## The mean nearest-neighbour distance and Young's modulus of crystals of space group P-3m1

Listed below are 10 crystals of space group P-3m1 together with their mean nearest-neighbour distance and Young's modulus, as calculated in the unnamed plane-wave code at the HSE06 level.

| crystal | mean nearest-neighbour distance (Å) | Young's modulus (GPa) |
|---|---|---|
| ZrTaC2 | 2.2667 | 524.03 |
| Sc3CoCu2 | 2.7081 | 121.97 |
| AlGa2Co2 | 2.3955 | 192.21 |
| Y3Mg2Sn | 3.1746 | 81.47 |
| BaSrO2 | 2.6424 | 96.31 |
| BaCaLi2Bi2 | 3.0601 | 60.72 |
| Y3Mg2Zn | 3.2056 | 79.96 |
| La2Se3 | 2.9964 | 42.89 |
| Y2O3 | 2.2638 | 134.49 |
| Y2S3 | 2.7207 | 44.35 |

The Young's modulus ranges from 42.89 GPa for La2Se3 up to 524.03 GPa for ZrTaC2. As a general trend, a crystal with a larger mean nearest-neighbour distance tends to have a lower Young's modulus. One case running against this is Y3Mg2Sn, whose mean nearest-neighbour distance (3.1746 Å) exceeds that of Y2S3 (2.7207 Å) while its Young's modulus (81.47 GPa) is higher than that of Y2S3 (44.35 GPa). The crystals ZrTaC2 and Y2O3 have nearly the same mean nearest-neighbour distance (2.2667 Å and 2.2638 Å) but clearly different Young's moduli (524.03 GPa and 134.49 GPa).